# Calculated density of states near the Fermi level, maximum atomic spin moment and degree of spin polarisation near the Fermi level of crystals of space group P4/mmm

The table below lists the density of states near the Fermi level, maximum atomic spin moment and degree of spin polarisation near the Fermi level of 7 crystals of space group P4/mmm, as calculated with HSE06 in VASP. The calculations were performed on structures previously relaxed with PBEsol. The mean atomic mass is included for reference. It is fixed by the formula and does not come from the calculations.

| crystal | mean atomic mass (u) | DOS within 0.2 eV of the Fermi level (states/eV per atom) | max. spin moment of an atom (μB) | degree of spin polarisation (%) |
|---|---|---|---|---|
| FePt | 125 | 0.355 | 3.37 | 43 |
| Co2NiPt | 93 | 0.249 | 2.17 | 43 |
| Co2NiIr | 92 | 0.360 | 2.18 | 41 |
| MnCd2 | 93 | 0.370 | 4.09 | 34 |
| FeCu | 60 | 0.288 | 3.07 | 31 |
| Fe2Ni2Pt5Si | 123 | 0.288 | 3.40 | 25 |
| DyGa5Co | 81 | 0.204 | 4.98 | 4 |

A tendency can be seen in the table: where the maximum atomic spin moment is larger, the degree of spin polarisation near the Fermi level is usually lower. The trend does not hold for FePt and Co2NiIr: although FePt has the larger maximum atomic spin moment of the two (3.37 μB against 2.18 μB), its degree of spin polarisation near the Fermi level of 43 % is higher than the 41 % of Co2NiIr.